Table of mean nearest-neighbour distance, density and formation energy: crystals of two elements

For 10 crystals of two elements I calculated the mean nearest-neighbour distance, density and formation energy with PET-OMAD-S, using UPET. The results are in the table. The mean atomic mass needs no calculation beyond the formula itself.

```
crystal               mean nearest-neighbour distance (Å)  mean atomic mass (u)  density (g/cm³)  formation energy (eV/atom)
AgPb2 (P6/mmm)                                     3.1300                   174           10.886                       0.281
HgPd3 (P6_3/mmc)                                   2.7802                   130           13.755                      -0.163
HfGe2 (Fddd)                                       2.7131                   108           10.376                      -0.538
PtRu5 (P-6m2)                                      2.6168                   117           14.267                       0.020
TiGe2 (Fddd)                                       2.6069                    64            6.904                      -0.527
Al2Au (antifluorite)                               2.6001                    84            7.698                      -0.441
Cu2Sb (P4/nmm)                                     2.5658                    83            8.736                       0.009
Ga3Pt (Pm-3n)                                      2.5645                   101           10.858                      -0.338
Si5Sn3 (Pmm2)                                      2.4665                    62            4.146                       0.131
Ta4B3 (R3m)                                        2.2420                   108           13.722                      -0.506
```

There is no clear tendency linking mean atomic mass and formation energy among these entries. For Al2Au I get a mean atomic mass of 84 u and for Cu2Sb one of 83 u, so nearly the same. Their formation energies, -0.441 eV/atom and 0.009 eV/atom, are clearly apart.